Table of mean nearest-neighbour distance and surface energy: films that contain niobium

The table lists 19 films that contain niobium with their mean nearest-neighbour distance and surface energy, all calculated with MACE-MPA-0 in MACE 0.3.16.

| crystal | crystal structure | film | mean nearest-neighbour distance (Å) | surface energy (J/m²) |
|---|---|---|---|---|
| Hf2Ti2NbC5(010) | Imm2 | 6.7 Å | 2.1969 | 2.002 |
| TiNbB2(010) | Amm2 | 8.2 Å | 2.0742 | 3.135 |
| Ta5NbN6(10-10) | P-62m | 4.5 Å | 1.9589 | 2.505 |
| ScNbO4(001) | P2/c | 5.1 Å | 1.9206 | 0.996 |
| NbSiAs(100) | P4/nmm | 8.7 Å | 2.5946 | 1.869 |
| NbGa3(100) | I4/mmm | 5.7 Å | 2.7081 | 1.525 |
| NbBO4(110) | I4_1/amd | 4.4 Å | 1.5903 | 1.262 |
| NbReGe4(100) | C2/m | 8.3 Å | 2.6738 | 0.895 |
| NbAlRu2(110) | P4/mmm | 4.4 Å | 2.5704 | 2.057 |
| TiNbO4(100) | Cmmm | 6.6 Å | 1.8921 | 0.508 |
| TiNbC2(11-20) | R-3m | 7.7 Å | 2.1191 | 2.958 |
| LiNbO3(10-11) | R-3 | 13.0 Å | 1.9236 | 0.666 |
| NbW2Mo3(010) | Amm2 | 4.5 Å | 2.6458 | 2.729 |
| NbNi4P2(001) | P4_2/mnm | 5.3 Å | 2.3008 | 2.015 |
| HfTaNbC3(110) | I4mm | 9.1 Å | 2.1892 | 1.836 |
| Zr2HfNbN4(11-20) | P-6m2 | 7.7 Å | 2.1606 | 2.147 |
| TaNbAsP(010) | Pc | 9.6 Å | 2.5048 | 1.647 |
| NbC(001) | rock salt | 13.5 Å | 2.1876 | 1.561 |
| NbAsP(100) | C2/m | 16.1 Å | 2.5568 | 1.412 |

Sorted by surface energy, the crystals show no clear pattern in their mean nearest-neighbour distances. Split by whether they contain oxygen, the crystals give mean surface energies of 0.858 J/m² (the 4 that do) and 2.020 J/m² (the rest). The surface energy ranges from 0.508 J/m² for TiNbO4(100) up to 3.135 J/m² for TiNbB2(010).